## Table of crystals of space group C2/m with their computed band gap and Poisson's ratio

What you see in the table are the band gap and Poisson's ratio of 17 crystals of space group C2/m, calculated with PBEsol using VASP.

```
crystal	band gap (eV)	Poisson's ratio
NbP2	0.00	0.23
TiZnO3	3.02	0.35
Mg2ZnCdSe4	0.43	0.28
BaSrCd4As4	0.20	0.27
YScN2	0.00	0.20
Li3In2CoO6	1.27	0.29
ZrHfN2	0.00	0.25
Mg3ZnSe4	0.82	0.24
Al5Cu	0.00	0.33
MgCd2C3N6	2.43	0.38
Sr2PtSeO6	2.00	0.30
Mg2CdC3N6	2.85	0.37
SrCaMg4Sb4	0.77	0.23
CaZnO2	2.40	0.29
KNa2N9	4.10	0.39
Na2AlCoO4	1.08	0.23
Na3InCo2O6	0.87	0.27
```

The Poisson's ratio and the band gap mostly go up together here. Where the Poisson's ratio is higher, the band gap is usually larger too. One pair that breaks the pattern is Al5Cu and Na2AlCoO4. The Poisson's ratio of Al5Cu is 0.33 and that of Na2AlCoO4 is 0.23, yet the band gap of Al5Cu, 0.00 eV, is smaller than the 1.08 eV of Na2AlCoO4. If you scan the Poisson's ratio column, the top value belongs to KNa2N9 with 0.39 and the bottom value to YScN2 with 0.20.